The table brings together 13 crystals that contain chromium and their formation energy, elastic constant C33 and elastic constant C44, every figure the result of a calculation with PET-OMat-S, run in UPET.

| crystal | formation energy (eV/atom) | C33 (GPa) | C44 (GPa) |
|---|---|---|---|
| V3CrTe6 (R-3) | -0.301 | 64 | 27 |
| VCrTe3 (R-3) | -0.261 | 75 | 33 |
| TiCr2Ga5 (I4/mmm) | -0.103 | 157 | 59 |
| ScCrInC (P-6m2) | -0.277 | 189 | 54 |
| Cr4GaTlC2 (P-6m2) | 0.015 | 249 | 85 |
| VCrAs2 (P-3m1) | -0.278 | 250 | 131 |
| Cr3Fe3Ge2 (P-6m2) | 0.015 | 265 | 46 |
| Cr2AlN (P6_3/mmc) | -0.386 | 299 | 95 |
| ZrNb4CrN6 (P3m1) | -0.987 | 361 | 125 |
| HfTi3CrN5 (I4mm) | -1.508 | 497 | 103 |
| CrMoB4 (P-6m2) | -0.412 | 625 | 217 |
| ZrCr3CN3 (P3m1) | -0.440 | 659 | 155 |
| Cr4W3MoN8 (P-3m1) | -0.438 | 680 | 253 |

A higher elastic constant C33 tends to go with a lower formation energy in this table. The comparison of Cr3Fe3Ge2 with V3CrTe6 goes against the trend. With 265 GPa to 64 GPa, Cr3Fe3Ge2 has the higher elastic constant C33, but with 0.015 eV/atom to -0.301 eV/atom, its formation energy is the higher of the two. A mean formation energy of -0.752 eV/atom for the 5 crystals that contain nitrogen compares with -0.200 eV/atom for all the others.